For 9 crystals of space group Im-3m, density, volume per atom and bulk modulus were calculated with MACE-MPA-0 in MACE. The table sums up what came out.

| crystal | density (g/cm³) | volume per atom (Å³) | bulk modulus (GPa) |
|---|---|---|---|
| Ca12SiSn3O4 | 3.39 | 22.8 | 60.1 |
| Al4NiCu3 | 5.81 | 12.8 | 137.7 |
| GeAs3 | 6.11 | 20.2 | 77.7 |
| Ba3SrHf4O12 | 7.94 | 14.7 | 160.9 |
| TiAl3Ru4 | 7.94 | 13.9 | 188.8 |
| Fe4Co3Ni | 8.16 | 11.7 | 199.1 |
| Nb7W | 9.67 | 17.9 | 192.2 |
| Ta4Co7Ge6 | 11.41 | 13.5 | 199.8 |
| Mn3AlIr4 | 14.21 | 14.0 | 251.1 |

In most cases a higher density goes along with a higher bulk modulus. GeAs3 and Al4NiCu3 are a case where it does not hold. GeAs3 has 6.11 g/cm³ for density and Al4NiCu3 has 5.81 g/cm³, yet the bulk modulus of GeAs3 is lower, at 77.7 GPa against 137.7 GPa.